The following table gives the minimum direct gaps for 9 crystals that contain phosphorus. The values are results of PBEsol calculations run in GPAW. Structural relaxation had been performed separately, with PBE, before the values reported here were computed. The mean atomic mass in the table is not a calculated result but follows directly from the chemical formula.

```
crystal	structure	minimum direct gap (eV)	mean atomic mass (u)
Ga3AsP2	Imm2	1.03	57.67
GaAlP2	P3m1	1.50	39.66
InB2P3	R3	0.66	38.23
Cd2P3Cl	C2/c	1.55	58.87
NaLiNbPS6	R3	1.08	34.62
ScAl2BP4	P3m1	0.78	29.20
Al3BP2N2	Pm	0.68	22.71
AlGa2InP4	Cm	1.18	50.64
Al4SbAsP2	Pmm2	0.89	45.82
```

Ordering the crystals by mean atomic mass shows that the minimum direct gap mostly follows. Those with a higher mean atomic mass usually have a larger minimum direct gap. Against this tendency, Ga3AsP2 has a higher mean atomic mass than GaAlP2 (57.67 u and 39.66 u) but a smaller minimum direct gap (1.03 eV and 1.50 eV).